### Exercise on crystals that contain indium: density and mean nearest-neighbour distance

Using SIESTA at the PBE+D3(BJ) level, we computed the density and mean nearest-neighbour distance of 17 crystals that contain indium. The table collects these results. No calculation is behind the mean atomic mass. The formula of each crystal determines it.

```
crystal,structure,mean atomic mass (u),density (g/cm³),mean nearest-neighbour distance (Å)
GaIn3As2P2,Pm,78.2,4.97,2.526
AlInAs2,Pmn2_1,72.9,4.69,2.507
In2AsP,R3m,83.9,5.07,2.593
AlGaIn2As4,Pmm2,78.3,5.00,2.529
Al2Ga2In4SbAs7,Amm2,81.2,5.05,2.541
Ga3InAs4,Cm,78.0,5.22,2.500
AlIn2P3,I-4m2,58.3,4.04,2.470
GaIn3As2P2,R3m,78.2,4.97,2.524
Al2In3Bi2As3,R3m,104.1,5.71,2.639
AlInBi2,F-43m,139.9,6.53,2.815
AlGaIn2Se6,P-6m2,80.0,5.32,2.589
In2HgS4,spinel,79.8,5.64,2.577
In2CuPS2,I-4m2,64.7,4.68,2.431
GaInSbP,P3m1,84.3,5.06,2.508
InS,P-6m2,73.4,4.63,2.554
GaInP2,P-4m2,61.6,4.41,2.437
GaInO3,R-3,46.5,6.66,2.013
```

In most cases, the crystal with the higher mean atomic mass also has the larger mean nearest-neighbour distance. A counterexample is found in GaInSbP and InS: 84.3 u against 73.4 u in mean atomic mass, so GaInSbP has the higher mean atomic mass, but 2.508 Å against 2.554 Å in mean nearest-neighbour distance, so its mean nearest-neighbour distance is smaller. No crystal in the table exceeds AlInBi2 in mean nearest-neighbour distance (2.815 Å), and none falls below GaInO3 (2.013 Å).